Runs with PBE in the unnamed plane-wave code give the volume per atom and density of 11 crystals of two elements shown below. The calculations do not produce the mean atomic mass. The formula determines it.

```
crystal         mean atomic mass (u)  volume per atom (Å³)  density (g/cm³)
Sr3Be4 (Pm-3m)                 42.70                  35.9              2.0
Mg3Se (P4/mmm)                 37.97                  25.7              2.5
Si2F3 (C2/m)                   22.63                  13.3              2.8
ScAl3 (I4/mmm)                 31.48                  17.8              2.9
SiC (Aea2)                     20.05                  10.6              3.2
MoS (P6_3/mmc)                 64.00                  17.7              6.0
ReF4 (Pm-3m)                   52.44                  12.2              7.2
Bi3H2 (P4/mmm)                125.79                  28.5              7.3
BeBi (Fd-3m)                  109.00                  22.8              7.9
Lu3Au (Im-3m)                 180.47                  27.7             10.8
W3Mo (P4/mmm)                 161.87                  16.1             16.7
```

A higher mean atomic mass mostly goes with a higher density. Not every pair follows the rule. The mean atomic mass of Sr3Be4 is higher than that of SiC, 42.70 u against 20.05 u, yet its density, 2.0 g/cm³, is lower than that of SiC, 3.2 g/cm³. Density is mean atomic mass over volume per atom. The atoms of Sr3Be4 are heavier than those of SiC, but they also take up more room, 35.9 Å³ against 10.6 Å³. That is why Sr3Be4 ends up less dense. The density ranges from 2.0 g/cm³ for Sr3Be4 to 16.7 g/cm³ for W3Mo.

Calculations with PBE usually overestimate volumes slightly. The densities are then slightly too low.